Crystals of space group P2/c: Debye temperature, bulk modulus, shear modulus and density

The Debye temperature, bulk modulus, shear modulus and density of 9 crystals of space group P2/c are collected here. Each value is the result of a calculation with PET-OMAD-S in UPET.

```
crystal	elastic Debye temperature (K)	bulk modulus (GPa)	shear modulus (GPa)	density (g/cm³)
ZnWS4	190.4	23.7	13	5.012
MgWSe4	199.4	54.7	18	6.274
YTaS4	290.1	77.5	30	5.233
YTaO4	441.4	148.2	71	7.636
ZnWO4	378.8	153.2	50	7.922
TaInO4	419.3	175.4	68	8.237
ScTaO4	472.0	175.7	71	6.947
NbGaO4	536.4	196.0	74	5.914
NbAlO4	620.4	204.6	82	5.072
```

Where the Debye temperature is higher, the bulk modulus is mostly higher too. Compare YTaO4 with ZnWO4. With 441.4 K against 378.8 K, YTaO4 has the higher Debye temperature. Its bulk modulus, however, is lower, at 148.2 GPa against 153.2 GPa. Splitting the table helps here. The 6 crystals that contain oxygen have a mean bulk modulus of 175.5 GPa, the others one of 52.0 GPa.